The table below lists the density of states near the Fermi level and maximum atomic spin moment of 17 films with (010) faces, calculated with PBEsol in GPAW 26.7.0.

```
crystal          crystal structure                     film  DOS within 0.2 eV of the Fermi level (states/eV per atom)  max. spin moment of an atom (μB)
Zr2Ti2VN5(010)                Imm2                    6.5 Å                                                      0.520                             0.000
NiPt2Ir(010)                     –   8 Å, Ni at the surface                                                      1.447                             0.289
TiTaO4(010)                   Cmmm                    6.7 Å                                                      0.411                             0.577
Fe2Sb3P(010)                     –   13 Å, P at the surface                                                      0.588                             0.715
Ni2Pd(010)                    Immm                    8.8 Å                                                      1.653                             0.855
TiVO4(010)                    Cmmm                    6.5 Å                                                      0.241                             0.953
FeTe2(010)                       –   9 Å, Te at the surface                                                      0.975                             1.405
NaCoO2(010)                   Pmmn                    6.5 Å                                                      0.646                             1.572
VGeSn(010)                    Fdd2                   11.2 Å                                                      0.909                             1.586
Co4Rh(010)                    Immm                    5.2 Å                                                      1.634                             1.873
CrPbO4(010)                   Cmmm                   10.1 Å                                                      0.478                             2.036
FeMo(010)                     Cmme                    8.3 Å                                                      0.905                             2.371
Fe2Co3W(010)                     –   12 Å, W at the surface                                                      1.199                             2.565
MnCoP(010)                    Pnma                    3.4 Å                                                      0.853                             2.863
Fe2Co2NiPt(010)               Amm2                    3.6 Å                                                      1.381                             2.866
Mn2Fe3Co5(010)                   –  10 Å, Mn at the surface                                                      1.024                             3.053
CrSb2(010)                    Pnnm                   10.1 Å                                                      0.684                             3.090
```

The maximum atomic spin moment does not appear to follow the density of states near the Fermi level in any clear way across this table.